What follows is a table of 14 crystals that contain titanium with their maximum zone-centre phonon frequency without LO shift, bulk modulus and shear modulus, each value calculated with MACE-MPA-0 in MACE.

| crystal | max. phonon at Γ, no LO shift (cm⁻¹) | bulk modulus (GPa) | shear modulus (GPa) |
|---|---|---|---|
| Ti2CuPd (Pmm2) | 231.9 | 135.4 | 31.84 |
| TiZnCu2Te4 (Aem2) | 245.3 | 41.6 | 11.40 |
| TiNb2Ru3 (P4/mmm) | 262.4 | 213.1 | 65.03 |
| TiAlCuPt (F-43m) | 266.7 | 164.0 | 36.87 |
| TiW4 (C2/m) | 283.5 | 296.4 | 117.09 |
| TiAl4Mo (Amm2) | 345.1 | 140.6 | 59.75 |
| TiAl4Co2Mo (Pmm2) | 360.5 | 148.7 | 52.58 |
| TiFe3N (Pm-3m) | 493.7 | 207.1 | 82.63 |
| TiTaN2 (P-6) | 562.8 | 273.3 | 109.80 |
| Ba2TiTaO6 (Fm-3m) | 625.2 | 153.5 | 86.86 |
| TiNbWC3 (P3m1) | 634.5 | 323.9 | 169.19 |
| TiTa8AlC6 (P-6m2) | 641.3 | 265.8 | 114.40 |
| TiSnO3 (Imma) | 726.2 | 158.6 | 69.29 |
| La2ScTiO6 (Fm-3m) | 744.9 | 179.4 | 51.24 |

The bulk modulus follows the shear modulus fairly well, in the sense that crystals whose shear modulus is higher mostly have a higher bulk modulus too. TiAl4Mo and TiAlCuPt go against the trend. With a shear modulus of 59.75 GPa, TiAl4Mo lies above TiAlCuPt at 36.87 GPa, while its bulk modulus is lower, at 140.6 GPa against 164.0 GPa.

No crystal in the table has a shear modulus above that of TiNbWC3, which is 169.19 GPa, or below that of TiZnCu2Te4, which is 11.40 GPa. Among the crystals that contain copper, of which there are 3, the mean shear modulus comes to 26.70 GPa. The other crystals have a mean of 88.90 GPa.